### Computed Young's modulus and Debye temperature for crystals that contain zinc

Below are 15 crystals that contain zinc. For each one the table gives the Young's modulus and Debye temperature, as calculated with MACE-MPA-0 in MACE.

| crystal | structure | Young's modulus (GPa) | elastic Debye temperature (K) |
|---|---|---|---|
| ZnCdHgSe3 | P3m1 | 40 | 171.29 |
| Zn2CdTe2Se | Cm | 49 | 199.34 |
| ZnCd2HgS4 | Pm | 45 | 206.01 |
| Zn3CdTe2SeS | Pmm2 | 52 | 217.85 |
| CeZnCu | Imm2 | 64 | 219.75 |
| LaZn3O4 | P-43m | 50 | 245.07 |
| Zn4TeSe2S | Pm | 60 | 246.00 |
| ZnCdCu2O4 | Cm | 59 | 270.15 |
| MgZnSn2O6 | Cm | 71 | 324.16 |
| Ca2ZnCdO4 | Cm | 69 | 327.88 |
| CaZnCu4O6 | Pmm2 | 79 | 345.01 |
| MgZn5O6 | P31m | 110 | 412.67 |
| MgZnGa2In2O8 | Pm | 150 | 456.31 |
| Mg2Zn3O5 | Cm | 120 | 459.03 |
| ZnSiO3 | Cm | 118 | 483.41 |

A higher Young's modulus mostly comes with a higher Debye temperature in this table, though not in every case. Exceptions exist. For CeZnCu, the Young's modulus is 64 GPa and the Debye temperature 219.75 K, for ZnCdCu2O4 they are 59 GPa and 270.15 K, so the Young's modulus of CeZnCu is higher while its Debye temperature is lower. Of the crystals listed, 4 contain magnesium. Their mean Young's modulus is 113 GPa, while the others have a mean of 62 GPa.